The data set covers 9 films that contain titanium. For each crystal it gives density of states near the Fermi level and work function, calculated with WC using GPAW 26.7.0. Geometries were taken from an r2SCAN relaxation done beforehand.

| crystal | crystal structure | film | DOS within 0.2 eV of the Fermi level (states/eV per atom) | work function (eV) |
|---|---|---|---|---|
| TiSi(010) | Cmmm | 6.2 Å | 0.8 | 3.601 |
| Ti2Cu(001) | I4/mmm | 21.2 Å | 1.2 | 4.024 |
| ZrTi2N3(10-10) | P-3m1 | 8.0 Å | 0.5 | 4.027 |
| Ti2SiGe(010) | C2/m | 9.1 Å | 0.9 | 4.117 |
| TiGa3(111) | Cu3Au type | 9.1 Å | 0.4 | 4.329 |
| TiNbCu2(110) | P4mm | 8.8 Å | 0.9 | 4.387 |
| TiFe(110) | CsCl type | 12.4 Å | 0.7 | 4.506 |
| Ti2AlCu(110) | Pmmm | 4.6 Å | 1.4 | 4.576 |
| TiIrSi2(001) | P2_1/m | 6.0 Å | 0.8 | 4.915 |

The work function ranges from 3.601 eV for TiSi(010) to 4.915 eV for TiIrSi2(001). The density of states near the Fermi level does not follow the work function in any clear way here. Ti2Cu(001) and ZrTi2N3(10-10) have nearly the same work function, 4.024 eV and 4.027 eV. Their densities of states near the Fermi level differ clearly, at 1.2 states/eV per atom and 0.5 states/eV per atom.